## Results for phosphorus-doped crystals: distance to the site's neighbours, gap between filled and empty levels and change in volume per atom

The table below lists the distance to the site's neighbours, gap between filled and empty levels and change in volume per atom of 7 phosphorus-doped crystals, all calculated with PBE in the unnamed plane-wave code.

| crystal | crystal structure | defect | mean distance to neighbours (Å) | gap between filled and empty levels (eV) | change in volume (%) |
|---|---|---|---|---|---|
| GeSb2Te4 | R3m | P-doped, cell of 28 atoms | 2.658 | 0.000 | -2.999 |
| ZnCdAs4 | F222 | P-doped, cell of 24 atoms | 2.457 | 0.230 | -0.896 |
| CdCu2SnS4 | I-42m | P-doped, cell of 32 atoms | 2.382 | 0.000 | -0.003 |
| SrWO4 | I4_1/a | P-doped, cell of 24 atoms | 2.272 | 0.418 | 6.356 |
| Al2InN3 | Cmc2_1 | P-doped, cell of 36 atoms | 2.239 | 1.478 | 3.901 |
| GeC | wurtzite | P-doped, cell of 48 atoms | 1.849 | 0.000 | -0.630 |
| Ba3SrH6Se12N2 | P-6 | P-doped, cell of 24 atoms | 1.636 | 0.289 | -0.142 |

Crystals with a larger gap between filled and empty levels mostly had a larger change in volume per atom as well. P-doped ZnCdAs4 and P-doped CdCu2SnS4 were one exception. Although P-doped ZnCdAs4 had the larger gap between filled and empty levels (0.230 eV, against 0.000 eV for P-doped CdCu2SnS4), its change in volume per atom of -0.896 % was smaller than the -0.003 % of P-doped CdCu2SnS4.